This table contains the refractive index, static permittivity and lattice parameter a of 11 crystals of space group Fm-3m that contain oxygen. All values were obtained from calculations with PBEsol in VASP 6.6.1.

| crystal | long-wavelength refractive index | static relative permittivity | a (Å) |
|---|---|---|---|
| Sr2ZnWO6 | 2.19 | 52.1 | 7.937 |
| Sr2TiSnO6 | 2.22 | 49.2 | 7.961 |
| K2NbSbO6 | 2.20 | 22.2 | 7.958 |
| Sr2VAlO6 | 2.51 | 39.0 | 7.577 |
| Ba2NaReO6 | 2.13 | 24.3 | 8.291 |
| Na6BrClO2 | 1.76 | 14.3 | 9.032 |
| K2TaPO6 | 2.22 | 36.1 | 7.488 |
| Sr2HfTiO6 | 2.29 | 131.1 | 7.988 |
| Ca2MgSO6 | 1.93 | 19.8 | 7.327 |
| Sr6TiO8 | 1.98 | 21.4 | 9.978 |
| Ba2LuTaO6 | 2.19 | 49.3 | 8.352 |

The static permittivity and the refractive index tend to increase together: crystals with a higher static permittivity mostly show a higher refractive index. The tendency does not hold for Sr2ZnWO6 and Sr2VAlO6. The static permittivity is 52.1 for Sr2ZnWO6 and 39.0 for Sr2VAlO6, but the refractive index of Sr2ZnWO6, 2.19, is lower than the 2.51 of Sr2VAlO6. The highest refractive index in the table belongs to Sr2VAlO6, at 2.51, while the lowest is that of Na6BrClO2, at 1.76.